Films with (001) faces: density of states near the Fermi level, work function and net spin moment per atom

Here are 10 films with (001) faces with their density of states near the Fermi level, work function and net spin moment per atom. Every value comes from a vdW-DF-cx calculation in SIESTA 5.4.2. Before these calculations, the structures had been relaxed with PBEsol.

```json
[
  {"crystal": "FeCo2(001)", "crystal structure": "Cmcm", "film": "8.1 Å", "DOS within 0.2 eV of the Fermi level (states/eV per atom)": 1.08, "work function (eV)": 4.818, "net moment per atom (μB)": 1.9},
  {"crystal": "MnCo3(001)", "crystal structure": "–", "film": "8 Å, Mn at the surface", "DOS within 0.2 eV of the Fermi level (states/eV per atom)": 1.36, "work function (eV)": 4.818, "net moment per atom (μB)": 1.8},
  {"crystal": "Co(001)", "crystal structure": "fcc", "film": "15.6 Å", "DOS within 0.2 eV of the Fermi level (states/eV per atom)": 1.18, "work function (eV)": 4.466, "net moment per atom (μB)": 1.6},
  {"crystal": "AlCo3(001)", "crystal structure": "–", "film": "8 Å, Al at the surface", "DOS within 0.2 eV of the Fermi level (states/eV per atom)": 1.21, "work function (eV)": 4.590, "net moment per atom (μB)": 1.0},
  {"crystal": "Ni5Pd(001)", "crystal structure": "P2/m", "film": "6.1 Å", "DOS within 0.2 eV of the Fermi level (states/eV per atom)": 1.91, "work function (eV)": 5.039, "net moment per atom (μB)": 0.7},
  {"crystal": "Ni2Pt(001)", "crystal structure": "P2/m", "film": "18.8 Å", "DOS within 0.2 eV of the Fermi level (states/eV per atom)": 1.64, "work function (eV)": 5.368, "net moment per atom (μB)": 0.6},
  {"crystal": "NiPd3(001)", "crystal structure": "C2/c", "film": "4.4 Å", "DOS within 0.2 eV of the Fermi level (states/eV per atom)": 1.69, "work function (eV)": 5.269, "net moment per atom (μB)": 0.4},
  {"crystal": "Nb4CrN5(001)", "crystal structure": "I4/mmm", "film": "11.0 Å", "DOS within 0.2 eV of the Fermi level (states/eV per atom)": 0.49, "work function (eV)": 3.260, "net moment per atom (μB)": 0.3},
  {"crystal": "NiCu(001)", "crystal structure": "C2/m", "film": "8.5 Å", "DOS within 0.2 eV of the Fermi level (states/eV per atom)": 1.24, "work function (eV)": 4.645, "net moment per atom (μB)": 0.1},
  {"crystal": "VO2(001)", "crystal structure": "P4_2/mnm", "film": "4.2 Å", "DOS within 0.2 eV of the Fermi level (states/eV per atom)": 0.36, "work function (eV)": 4.617, "net moment per atom (μB)": 0.1}
]
```

On the whole, the crystals with a larger work function are also the ones with a higher density of states near the Fermi level. FeCo2(001) breaks this: its work function is larger than that of AlCo3(001), 4.818 eV against 4.590 eV, yet its density of states near the Fermi level is lower, 1.08 states/eV per atom against 1.21 states/eV per atom. Averaged over the 4 crystals that contain nickel, the work function is 5.080 eV, against 4.428 eV for the rest. The largest work function belongs to Ni2Pt(001), at 5.368 eV, and the smallest work function to Nb4CrN5(001), at 3.260 eV. With work function values of 4.590 eV and 4.617 eV, AlCo3(001) and VO2(001) are close. Their densities of states near the Fermi level, 1.21 states/eV per atom and 0.36 states/eV per atom, are far apart.